We calculate the work function and density of states near the Fermi level of 15 sheets that contain tellurium with LDA, using GPAW 26.7.0, and collect the results in the table below. The crystal structures were relaxed with r2SCAN+D3(BJ) before these calculations.

| crystal | form | work function (eV) | DOS within 0.2 eV of the Fermi level (states/eV per atom) |
|---|---|---|---|
| Ga2GePbTe2 | single layer | 4.4 | 0.04 |
| Zr2Te3Se | 2 layers | 5.2 | 0.20 |
| MoTe2 | 2 layers | 4.8 | 0.27 |
| PtTe | single layer | 4.8 | 0.56 |
| Hf2Te3S | single layer | 5.0 | 0.21 |
| WMoTe4 | single layer | 4.8 | 0.18 |
| HfTaTe2S2 | single layer | 4.9 | 0.54 |
| HfTaTe4 | single layer | 4.7 | 0.52 |
| Ti2PTe2 | turned 180°, Te over Te | 5.1 | 0.46 |
| TaPtTe5 | 2 layers | 4.9 | 0.27 |
| NbWTe4 | 2 layers | 5.3 | 0.59 |
| ZrHfTe2Se2 | 2 layers | 5.2 | 0.15 |
| SnTeS | 2 layers | 5.0 | 0.35 |
| CuTe | single layer | 4.8 | 0.34 |
| In2Te3 | 2 layers | 5.5 | 0.44 |

The work function goes up and down with no clear dependence on the density of states near the Fermi level. The density of states near the Fermi level is highest for NbWTe4, at 0.59 states/eV per atom, and lowest for Ga2GePbTe2, at 0.04 states/eV per atom.